## Calculated mean nearest-neighbour distance, minimum optical phonon frequency, formation energy and maximum zone-centre phonon frequency without LO shift for crystals that contain nitrogen

Here are 9 crystals that contain nitrogen with their mean nearest-neighbour distance, minimum optical phonon frequency, formation energy and maximum zone-centre phonon frequency without LO shift. The values come from PET-OMAD-S calculations run in UPET.

```
crystal        structure  mean nearest-neighbour distance (Å)  min. optical phonon at Γ (cm⁻¹)  formation energy (eV/atom)  max. phonon at Γ, no LO shift (cm⁻¹)
Zr2SiN4               Pm                                1.889                          −113.64                       −1.24                                   929
Nb3V3CN5              Cm                                2.086                           180.90                       −1.14                                   803
YGa3In2N6           P3m1                                2.006                            28.92                       −0.46                                   703
AlInSbN              R3m                                2.154                            70.96                       −0.02                                   671
Ga2In3AsN6          P3m1                                2.016                            47.23                        0.00                                   670
TiMo2N            P4/nmm                                2.194                           104.96                       −0.90                                   649
Hf4Ti3N7            C2/m                                2.155                           110.55                       −1.93                                   641
Lu2Sc2Ga2InN7       Imm2                                2.186                           −75.13                       −1.04                                   628
YScIn4N6              Cm                                2.133                            90.40                       −0.57                                   570
```

The largest mean nearest-neighbour distance belongs to TiMo2N (2.194 Å), the smallest to Zr2SiN4 (1.889 Å). Crystals with a larger mean nearest-neighbour distance mostly have a lower maximum zone-centre phonon frequency without LO shift, though not in every case. TiMo2N and YScIn4N6 go against this. TiMo2N has the larger mean nearest-neighbour distance of the two (2.194 Å against 2.133 Å), yet its maximum zone-centre phonon frequency without LO shift is higher: 649 cm⁻¹ against 570 cm⁻¹. In the phonon table, a negative frequency is how an imaginary one is written. Where one shows up, the structure is unstable in this form.